Below are maximum zone-centre phonon frequency without LO shift, longitudinal speed of sound, elastic constant C13 and density of 8 crystals of three elements. All values were calculated with PBEsol in GPAW 26.7.0.

| crystal | structure | max. phonon at Γ, no LO shift (cm⁻¹) | longitudinal speed of sound (km/s) | C13 (GPa) | density (g/cm³) |
|---|---|---|---|---|---|
| Ta2NbP3 | P-62m | 384 | 6.28 | 164.9 | 9.8 |
| CaMoS4 | I4_1/a | 480 | 4.33 | 33.2 | 3.2 |
| AlInBi2 | P-4m2 | 271 | 3.07 | 31.6 | 6.7 |
| NiRu2Mo | P-6m2 | 249 | 6.30 | 189.7 | 11.2 |
| ZrSiS | P4/nmm | 367 | 7.33 | 81.6 | 5.1 |
| TiSnS4 | I-4 | 422 | 3.00 | 16.5 | 3.2 |
| MgZnSe2 | P-6m2 | 321 | 4.24 | 35.5 | 4.4 |
| Ga6SbAs5 | P31m | 272 | 4.73 | 30.1 | 5.3 |

The highest longitudinal speed of sound belongs to ZrSiS (7.33 km/s), the lowest longitudinal speed of sound to TiSnS4 (3.00 km/s). Longitudinal speed of sound tends to be higher where elastic constant C13 is higher. MgZnSe2 and Ga6SbAs5 go against this: MgZnSe2 has the higher elastic constant C13 (35.5 GPa against 30.1 GPa) but the lower longitudinal speed of sound (4.24 km/s against 4.73 km/s).